Below are the band gaps of 6 crystals that contain tin. They were calculated with SIESTA 5.4.2, using optB88-vdW. The geometries had been relaxed with a different method, PBEsol, prior to these calculations. The column for mean atomic mass was derived from the chemical formula, not calculated.

| crystal | band gap (eV) | mean atomic mass (u) |
|---|---|---|
| HfSiGeSnO8 (P2) | 2.394 | 43.83 |
| HfSiGeSnSe8 (P2) | 0.000 | 85.81 |
| HfSiGeSnS8 (P2) | 0.000 | 54.53 |
| Ba2TiSnO6 (Amm2) | 1.999 | 53.72 |
| SnSiO4 (C222_1) | 2.955 | 35.13 |
| ZrSn2Pb3O9 (P4mm) | 1.677 | 72.95 |

Averaged over the 3 crystals that contain germanium, the band gap was 0.798 eV. For the remaining crystals the mean was 2.210 eV. Band gap and mean atomic mass tended to move in opposite directions: where the band gap was larger, the mean atomic mass was mostly lower. ZrSn2Pb3O9 and HfSiGeSnS8 did not follow this tendency. ZrSn2Pb3O9 had the larger band gap of the two (1.677 eV against 0.000 eV), but its mean atomic mass of 72.95 u was higher than the 54.53 u of HfSiGeSnS8.